For 16 crystals of space group P4/mmm that contain oxygen we computed the density and volume per atom with PET-OMAD-S in UPET 0.3.1, and the results are collected in the table. Unlike the other columns, the mean atomic mass needs no calculation. It follows from the formula.

| crystal | density (g/cm³) | volume per atom (Å³) | mean atomic mass (u) |
|---|---|---|---|
| Sr2SeO | 4.63 | 24.215 | 68 |
| Na5AuSO2 | 3.58 | 19.399 | 42 |
| Ba2HfPbO6 | 8.36 | 15.020 | 76 |
| Hf2SnPbO6 | 9.37 | 13.801 | 78 |
| BaSn2PbO6 | 8.17 | 13.786 | 68 |
| HfTaPb2O6 | 10.68 | 13.521 | 87 |
| SrNb2PbO6 | 7.30 | 13.114 | 58 |
| Ba2YTi3O8 | 6.00 | 12.559 | 45 |
| Sr2TiNbO6 | 5.51 | 12.418 | 41 |
| BaYCu2O5 | 6.59 | 12.127 | 48 |
| Lu2ScAlO6 | 7.54 | 11.408 | 52 |
| BaHfAl2O6 | 7.47 | 10.359 | 47 |
| SrAl2SnO6 | 5.78 | 10.233 | 36 |
| SrHfAl2O6 | 6.96 | 9.921 | 42 |
| CaHfAl2O6 | 6.33 | 9.668 | 37 |
| MgHfAl2O6 | 6.18 | 9.476 | 35 |

Among these crystals, Na5AuSO2 has the lowest density, 3.58 g/cm³, while HfTaPb2O6 has the highest density, 10.68 g/cm³. If you compare two crystals from the table, the one with the higher density usually also has the higher mean atomic mass. Compare SrHfAl2O6 with Sr2SeO. Although SrHfAl2O6 has a higher density (6.96 g/cm³ versus 4.63 g/cm³), its mean atomic mass is lower (42 u versus 68 u). It can seem odd that Sr2SeO is less dense than SrHfAl2O6 while having heavier atoms. The explanation is the volume per atom, 24.215 Å³ for Sr2SeO against 9.921 Å³ for SrHfAl2O6. For the 5 crystals that contain lead, the density averages 8.78 g/cm³, compared with 6.05 g/cm³ for all the others.